Minimum direct gap and effective hole mass calculated for crystals that contain zinc

We consider 12 crystals that contain zinc. Their minimum direct gap and effective hole mass were calculated at the LDA level with CP2K and are listed in the table. All structures used here were relaxed beforehand with r2SCAN.

| crystal | structure | minimum direct gap (eV) | hole mass (mₑ) |
|---|---|---|---|
| MgZnSn2O6 | R3 | 1.73 | 2.0 |
| Zn5HgTe6 | Cm | 0.76 | 0.1 |
| Zn2Cd4Se5S | P3m1 | 0.39 | 0.2 |
| Zn2Cd3Sn3O8 | C2 | 1.08 | 0.9 |
| Na2Zn2O3 | P4_32_12 | 1.22 | 0.8 |
| Mg2ZnO3 | P-6m2 | 2.26 | 1.6 |
| Zn3PbTe2Se2 | Pm | 1.00 | 0.5 |
| ZnSnO3 | R-3 | 1.44 | 2.1 |
| ScZnAlO4 | Imma | 3.31 | 1.0 |
| MgZn4O5 | I-4m2 | 0.96 | 0.6 |
| ZnSn2PbO6 | R3 | 1.64 | 1.7 |
| Zn3Te2Se | P3m1 | 0.51 | 0.2 |

A larger effective hole mass is mostly accompanied by a larger minimum direct gap in this set, though not in every case. Compared with ScZnAlO4, ZnSnO3 has a larger effective hole mass (2.1 mₑ versus 1.0 mₑ) but a minimum direct gap that is smaller (1.44 eV versus 3.31 eV), contrary to the general tendency. The 8 crystals that contain oxygen have a mean effective hole mass of 1.3 mₑ, the others one of 0.2 mₑ.